Calculated surface energy and mean nearest-neighbour distance of films with (101) faces

Calculations with PET-OMAD-S in UPET 0.3.1 provided the surface energy and mean nearest-neighbour distance of the 16 films with (101) faces listed here.

```
crystal,crystal structure,film,surface energy (J/m²),mean nearest-neighbour distance (Å)
BiVO4(101),I4_1/a,4.7 Å,0.321,1.7769
NiRuSi4(101),P4/mmm,9.5 Å,1.305,2.3265
CaFe2As2(101),I4/mmm,3.7 Å,1.374,2.3788
WSi2(101),I4/mmm,11.9 Å,2.353,2.5539
Ta2Si(101),I4/mcm,3.9 Å,2.642,2.5642
BaRu2As2(101),I4/mmm,3.9 Å,1.337,2.5888
Zr2Ni(101),I4/mcm,10.2 Å,1.817,2.6027
TlS(101),I4/mcm,10.2 Å,0.323,2.6078
Zr4AuP(101),P4/mcc,4.1 Å,1.624,2.6486
Hf2Si(101),I4/mcm,8.0 Å,2.166,2.6829
NbRh(101),P4/mmm,6.8 Å,2.219,2.7161
PdPt(101),P4/mmm,13.5 Å,1.622,2.7272
RhPb2(101),I4/mcm,6.6 Å,0.690,2.7414
NaMgAs(101),P4/nmm,11.2 Å,0.773,2.7521
TiSb2(101),I4/mcm,8.7 Å,0.988,2.7763
Sn(101),I4_1/amd,5.7 Å,0.342,2.9343
```

Among these crystals, the mean nearest-neighbour distance is largest for Sn(101), at 2.9343 Å, and smallest for BiVO4(101), at 1.7769 Å. For these crystals, the mean nearest-neighbour distance and the surface energy appear unrelated.